For 7 films that contain cadmium, the surface energy, electron affinity, ionisation energy and band gap were calculated with PBEsol using VASP, and the results are collected in the following table.

```
crystal	crystal structure	film	surface energy (J/m²)	electron affinity (eV)	ionisation energy (eV)	band gap (eV)
MgCdTeS(11-20)	P3m1	6.5 Å	0.320	3.8	5.795	2.0
CdSnO3(11-20)	R-3	11.0 Å	1.212	5.8	6.886	1.1
CdSbS2Br(010)	C2/m	7.8 Å	0.297	4.3	6.095	1.8
Zn3CdHgSe5(100)	Imm2	4.1 Å	0.282	3.8	5.462	1.7
MgCdSeS(11-20)	P3m1	16.7 Å	0.423	4.2	6.200	2.0
Mg4CdO5(010)	Immm	6.5 Å	0.829	2.8	5.052	2.2
ZnCdHgSe3(11-20)	P3m1	4.2 Å	0.228	3.9	5.650	1.7
```

Where the ionisation energy is higher, the electron affinity is mostly larger too. MgCdTeS(11-20) and ZnCdHgSe3(11-20) run against this tendency: the ionisation energy of MgCdTeS(11-20) is higher (5.795 eV against 5.650 eV), yet its electron affinity is smaller (3.8 eV against 3.9 eV). Averaged over the 3 crystals that contain magnesium, the electron affinity is 3.6 eV. For the remaining crystals the mean is 4.5 eV.